Films with (110) faces: electron affinity, minimum direct gap and surface energy

The table lists the electron affinity, minimum direct gap and surface energy of 21 films with (110) faces, calculated with PBEsol in VASP 6.6.1.

| crystal | crystal structure | film | electron affinity (eV) | minimum direct gap (eV) | surface energy (J/m²) |
|---|---|---|---|---|---|
| CsBr(110) | CsCl type | 6.0 Å | 1.289 | 4.005 | 0.15 |
| CsKS(110) | half-Heusler | 13.7 Å | 1.495 | 1.870 | 0.20 |
| LaTaO4(110) | Cmc2_1 | 11.4 Å | 1.824 | 3.964 | 0.89 |
| SrS(110) | rock salt | 16.9 Å | 2.208 | 1.997 | 0.90 |
| Mg4ZnO5(110) | I4/m | 18.9 Å | 2.256 | 2.892 | 1.72 |
| CuSi2N3(110) | Cmc2_1 | 14.2 Å | 2.547 | 2.161 | 1.60 |
| ScAlGaN3(110) | I4mm | 6.5 Å | 2.704 | 1.487 | 1.07 |
| Mg2ZnSnO4(110) | I4mm | 4.3 Å | 2.774 | 2.059 | 0.47 |
| AlN(110) | rock salt | 22.9 Å | 3.349 | 1.276 | 3.42 |
| Sc3Ga2N5(110) | I4/mmm | 4.4 Å | 3.371 | 0.502 | 1.09 |
| NaAgCl2(110) | P4/mmm | 8.3 Å | 3.681 | 2.780 | 0.18 |
| Sc2GaInN4(110) | P4/mmm | 4.5 Å | 3.803 | 0.357 | 1.01 |
| AlAgS2(110) | I-42d | 8.0 Å | 3.982 | 2.171 | 0.52 |
| LiInSe2(110) | I-42d | 8.4 Å | 4.165 | 1.849 | 0.43 |
| Ta2O5(110) | Cmmm | 11.1 Å | 4.202 | 2.777 | 0.70 |
| InAs(110) | zinc blende | 10.8 Å | 4.223 | 0.638 | 0.55 |
| InN(110) | zinc blende | 3.5 Å | 4.360 | 1.168 | 1.22 |
| InCuSe2(110) | I-42d | 10.2 Å | 4.482 | 0.546 | 0.41 |
| HgTe(110) | zinc blende | 14.0 Å | 4.549 | 0.279 | 0.18 |
| Ga2AsP(110) | I-42d | 5.9 Å | 4.976 | 0.510 | 0.83 |
| AlAs(110) | zinc blende | 6.1 Å | 5.155 | 0.522 | 0.86 |

The surface energy ranges from 0.15 J/m² for CsBr(110) up to 3.42 J/m² for AlN(110). We see no clear trend linking the electron affinity to the surface energy in these data. Similar electron affinities, 3.349 eV for AlN(110) and 3.371 eV for Sc3Ga2N5(110), go with distinct surface energies, 3.42 J/m² and 1.09 J/m². Crystals that contain nitrogen, 6 in all, average 1.57 J/m² in surface energy, against 0.60 J/m² for the remainder.